## Computed surface energy and density of states near the Fermi level for a set of films with (10-10) faces

With Quantum ESPRESSO 7.5, the surface energy and density of states near the Fermi level were computed at the PBE level for 11 films with (10-10) faces, which are collected in the following table.

```
crystal          crystal structure    film  surface energy (J/m²)  DOS within 0.2 eV of the Fermi level (states/eV per atom)
ZrTaC2(10-10)                 R-3m   5.6 Å                   3.48                                                      0.560
ScVC2(10-10)                  R-3m   4.4 Å                   2.87                                                      0.744
Nb2AlC(10-10)             P6_3/mmc   8.1 Å                   2.78                                                      0.666
Mo2N(10-10)               P6_3/mmc   9.9 Å                   2.62                                                      0.722
VWN2(10-10)                  P-3m1   9.7 Å                   2.08                                                      0.494
TiAlC2(10-10)                 R-3m   3.6 Å                   1.52                                                      0.420
TiAl3Ni2(10-10)              P-3m1   9.7 Å                   1.36                                                      0.725
LaY(10-10)                    R-3m   7.4 Å                   0.93                                                      1.981
CoNiAs2(10-10)               P-3m1   9.4 Å                   0.88                                                      0.649
CoGe2(10-10)             CdI2 type   7.9 Å                   0.71                                                      0.714
PdTe2(10-10)             CdI2 type  14.2 Å                   0.36                                                      0.388
```

At the upper end of the range of density of states near the Fermi level lies LaY(10-10) with 1.981 states/eV per atom. At the lower end lies PdTe2(10-10) with 0.388 states/eV per atom. The density of states near the Fermi level and the surface energy appear to be unrelated for the crystals listed here. Mo2N(10-10) and TiAl3Ni2(10-10) have nearly the same density of states near the Fermi level (0.722 states/eV per atom and 0.725 states/eV per atom), but clearly different values of the surface energy (2.62 J/m² and 1.36 J/m²).